# Computed Young's modulus, elastic constant C44 and formation energy across crystals of space group I4_1/amd

The table below lists the Young's modulus, elastic constant C44 and formation energy of 13 crystals of space group I4_1/amd, all calculated with MACE-MPA-0 in MACE.

| crystal | Young's modulus (GPa) | C44 (GPa) | formation energy (eV/atom) |
|---|---|---|---|
| TaB2 | 607 | 282.2 | -0.715 |
| TaGaO4 | 218 | 67.6 | -2.505 |
| HfGeO4 | 204 | 74.2 | -2.761 |
| NaLuO2 | 162 | 67.9 | -3.008 |
| TiO2 | 151 | 53.4 | -3.209 |
| ScSbO4 | 137 | 44.5 | -2.261 |
| SnO2 | 114 | 32.2 | -1.750 |
| NaLaO2 | 104 | 42.6 | -2.832 |
| ZnAu2O4 | 64 | 13.4 | -0.532 |
| LaNO4 | 59 | 28.4 | -1.579 |
| BaLi4N2 | 55 | 13.1 | -0.403 |
| TiV | 47 | 15.8 | 0.106 |
| CsReS4 | 13 | 7.3 | -0.563 |

TiV tops the list for formation energy with 0.106 eV/atom, while TiO2 comes last with -3.209 eV/atom. As a rule, the formation energy falls as the elastic constant C44 rises in this table. TaB2 and NaLaO2 go against this tendency. TaB2 has the higher elastic constant C44 (282.2 GPa against 42.6 GPa), yet its formation energy is higher than that of NaLaO2: -0.715 eV/atom compared with -2.832 eV/atom. The 9 crystals that contain oxygen have a mean formation energy of -2.271 eV/atom, the others one of -0.394 eV/atom.